This section records the outward shift of the neighbours and gap between filled and empty levels calculated for 8 point defects in crystals that contain chlorine. All values came from PBEsol calculations carried out in GPAW 26.7.0.

| crystal | crystal structure | defect | mean outward shift of neighbours (Å) | gap between filled and empty levels (eV) |
|---|---|---|---|---|
| KICl2 | P2_1/c | Cl-on-I antisite (3-fold site), cell of 32 atoms | −0.3 | 2.10 |
| LiCl | rock salt | Cl vacancy, cell of 31 atoms | 0.0 | 1.06 |
| Cs2HfCl6 | Fm-3m | Hf vacancy, cell of 35 atoms | −0.2 | 0.83 |
| Ca2AsCl | P3m1 | Cl vacancy, +1.5% biaxial strain in the (0001) plane, cell of 35 atoms | 0.0 | 0.27 |
| K2BrCl | P4/mmm | Br vacancy, cell of 31 atoms | 0.0 | 0.20 |
| BaHCl | P4/nmm | H vacancy, cell of 23 atoms | 0.0 | 0.15 |
| Cu4I3Cl | P-43m | Cu vacancy, cell of 31 atoms | 0.0 | 0.00 |
| MnBiS2Cl | C2/m | Bi-on-Mn antisite (next to 4 Cl and 2 S), cell of 30 atoms | 0.2 | 0.00 |

On the whole, where the gap between filled and empty levels was larger, the outward shift of the neighbours was smaller. One exception was the Cl vacancy in LiCl, whose gap between filled and empty levels of 1.06 eV was larger than the 0.83 eV of the Hf vacancy in Cs2HfCl6, while its outward shift of the neighbours, 0.0 Å, was larger than that of the Hf vacancy in Cs2HfCl6, −0.2 Å.